**Computed density of states near the Fermi level and formation energy of crystals that contain calcium**

This memo covers 10 crystals that contain calcium. For each, density of states near the Fermi level and formation energy were calculated with optB88-vdW, using SIESTA.

| crystal | structure | DOS within 0.2 eV of the Fermi level (states/eV per atom) | formation energy (eV/atom) |
|---|---|---|---|
| Ca2CoAg | P4/mmm | 0.916 | -0.0163 |
| CaZn5 | P6/mmm | 0.343 | -0.2954 |
| CaZnSn2 | P4/mmm | 0.452 | -0.3716 |
| CaCdSn2 | P4/mmm | 0.445 | -0.4394 |
| CaHgSn2 | P4/mmm | 0.476 | -0.5543 |
| CaGeSnPb5O2 | Amm2 | 0.300 | -0.6686 |
| CaSiBN | P4/nmm | 0.175 | -0.8016 |
| CaMg5GeSnO2 | Amm2 | 0.122 | -1.3561 |
| CaHgBiF | P4/nmm | 0.114 | -1.7881 |
| Ca2CuO3 | Immm | 0.124 | -2.5449 |

The density of states near the Fermi level ranges from 0.114 states/eV per atom for CaHgBiF to 0.916 states/eV per atom for Ca2CoAg. The trend is positive. Crystals whose formation energy is higher usually show a higher density of states near the Fermi level. Compare CaZn5 and CaHgSn2. Formation energy: -0.2954 eV/atom and -0.5543 eV/atom. Density of states near the Fermi level: 0.343 states/eV per atom and 0.476 states/eV per atom. So CaZn5 has the higher formation energy but the lower density of states near the Fermi level. The 3 crystals that contain oxygen have a mean density of states near the Fermi level of 0.182 states/eV per atom. The others average 0.417 states/eV per atom. Moving down the group in CaZnSn2 0.452 states/eV per atom, CaCdSn2 0.445 states/eV per atom, CaHgSn2 0.476 states/eV per atom, the density of states near the Fermi level shows no steady trend.